The table lists the mean nearest-neighbour distance and density of 14 crystals of space group P3m1, which we calculate with PBEsol in VASP.

\begin{tabular}{lrr}
\hline
crystal & mean nearest-neighbour distance (Å) & density (g/cm³) \\
\hline
Cd5HgSe6 & 2.6397 & 6.03 \\
Si2Sn3Pb3 & 2.6950 & 6.55 \\
Si5Ge4Sn3 & 2.4553 & 4.50 \\
Zn2CdHgTe4 & 2.6967 & 6.37 \\
Al6CoPt3 & 2.4827 & 8.79 \\
HfTaWN3 & 2.1796 & 15.33 \\
ScBN2 & 1.6877 & 3.48 \\
GePb5C4 & 2.3346 & 9.29 \\
TaMoN & 2.1222 & 12.71 \\
ZnCd5Se3S3 & 2.5157 & 5.22 \\
AlGa3Sb2As2 & 2.5147 & 5.07 \\
AlGaTlSb3 & 2.6933 & 5.88 \\
Pb6Te2SeS3 & 2.9290 & 6.53 \\
HfW5CN5 & 2.1250 & 15.45 \\
\hline
\end{tabular}

Sorting by density leaves the mean nearest-neighbour distance without a clear pattern. Pb6Te2SeS3 has the largest mean nearest-neighbour distance in the table, 2.9290 Å, and ScBN2 has the smallest mean nearest-neighbour distance, 1.6877 Å.